Distance to the site's neighbours and change in volume per atom in a set of point defects in crystals that contain hafnium

The following table gives the distance to the site's neighbours and change in volume per atom for 17 point defects in crystals that contain hafnium. The values are results of MACE-MPA-0 calculations run in MACE 0.3.16.

```
crystal,crystal structure,defect,mean distance to neighbours (Å),change in volume (%)
Hf,Cmcm,"12.5% Zr, +0.75% biaxial strain in the (10-10) plane",3.17,0.36
Hf3W3Sb2,R32,12.5% Ge,2.89,-0.87
HfAl3,I4/mmm,25% Nb,2.86,-2.01
Hf2CoAuSn2,R3m,"Pt-doped, cell of 24 atoms",2.74,1.86
Hf4Al3,P6/mmm,"6.25% Y, +3% biaxial strain in the (0001) plane",2.73,0.72
HfTi3Si4,Pm,25% Ge,2.65,1.89
Hf2Al3Pd,R-3m,"Ag-doped, cell of 24 atoms",2.64,0.78
HfCo2Si2,I4/mmm,25% In,2.47,8.10
Zr2Hf2N3,R3m,"O-doped, −0.8% biaxial strain in the (0001) plane, cell of 28 atoms",2.35,0.08
HfTeF2,P4/mmm,"Bi-doped, cell of 32 atoms",2.32,3.62
Hf5N4,R-3m,"C-doped, cell of 36 atoms",2.25,0.22
Hf2CO,R-3m,14.3% N,2.23,-0.58
ZrHf2TiN4,Pmmm,6.25% C,2.19,0.26
Li8HfO6,R-3,8.33% N,2.08,1.47
Sr2HfTiO6,I4/m,"Ni-doped, cell of 40 atoms",1.98,-0.60
HfSi3O8,P2/m,12.5% N,1.97,1.30
HfGe2SnO8,I-4,"Al-doped, cell of 48 atoms",1.82,-0.27
```

Of all crystals listed, Hf with 12.5% Zr shows the largest distance to the site's neighbours (3.17 Å). At the other end of the range stands Al-doped HfGe2SnO8, with 1.82 Å. The change in volume per atom and the distance to the site's neighbours do not appear to be related in any systematic way for these crystals. Averaged over the 5 crystals that contain oxygen, the distance to the site's neighbours is 2.02 Å. The average for the other crystals is 2.60 Å.